This memo covers 16 point defects in crystals that contain cadmium. Their defect formation energy and maximum gap near the Fermi level come from PBE calculations run in GPAW and are given in the table that follows.

| crystal | crystal structure | defect | defect formation energy (eV) | max. gap near the Fermi level (eV) |
|---|---|---|---|---|
| Mg2Cd3O5 | C2/m | Mg vacancy, cell of 29 atoms | 6.77 | 0.73 |
| Mg2CdO3 | I-4m2 | O vacancy (next to 4 Mg), cell of 29 atoms | 5.66 | 0.75 |
| Zn4CdO5 | Cm | O vacancy (site 4 of 5), cell of 29 atoms | 3.76 | 1.23 |
| MgZn4Cd3O8 | P3m1 | O vacancy (site 5 of 8), cell of 47 atoms | 3.27 | 0.39 |
| Cs4CdHgTe2 | R-3m | Te vacancy, −2% biaxial strain in the (0001) plane, cell of 31 atoms | 2.94 | 1.27 |
| Cd2TeSe | P-4m2 | Te vacancy, cell of 31 atoms | 2.34 | 0.90 |
| Zn2CdTe3 | Cm | Cd vacancy (site 1 of 2), cell of 35 atoms | 2.29 | 0.86 |
| ZnCdTe2 | R3m | Te vacancy (next to 3 Cd and 1 Zn), cell of 27 atoms | 2.14 | 1.18 |
| Mg3CdTe4 | P-43m | Cd interstitial, cell of 33 atoms | 1.70 | 0.86 |
| HgCdSe2 | P3m1 | Se vacancy (next to 1 Cd and 3 Hg), cell of 35 atoms | 1.54 | 0.58 |
| Cd2SeS | P3m1 | Se interstitial, cell of 37 atoms | 1.46 | 0.44 |
| Mg3Cd3Te2SeS3 | P31m | Te-on-S antisite, cell of 36 atoms | 0.61 | 1.13 |
| Cd2Sn3O8 | C2/m | Sn-on-Cd antisite, cell of 26 atoms | 0.27 | 0.76 |
| Zn3Cd3Se2S4 | P3m1 | S-on-Se antisite (next to 1 Cd and 3 Zn), cell of 36 atoms | -0.10 | 0.65 |
| In2CdO4 | spinel | In-on-Cd antisite, cell of 28 atoms | -0.41 | 0.62 |
| AlInCdO4 | R3m | In-on-Cd antisite, cell of 28 atoms | -0.46 | 0.84 |

The largest maximum gap near the Fermi level in the table belongs to the Te vacancy in Cs4CdHgTe2, and the smallest maximum gap near the Fermi level belongs to the O vacancy in MgZn4Cd3O8. No clear trend links maximum gap near the Fermi level to defect formation energy in this set of crystals. Averaged over the 6 crystals that contain tellurium, the maximum gap near the Fermi level is 1.03 eV, compared with 0.70 eV for the remaining crystals. We consider neutral defects only, and the energies assume atoms are exchanged with the pure elements.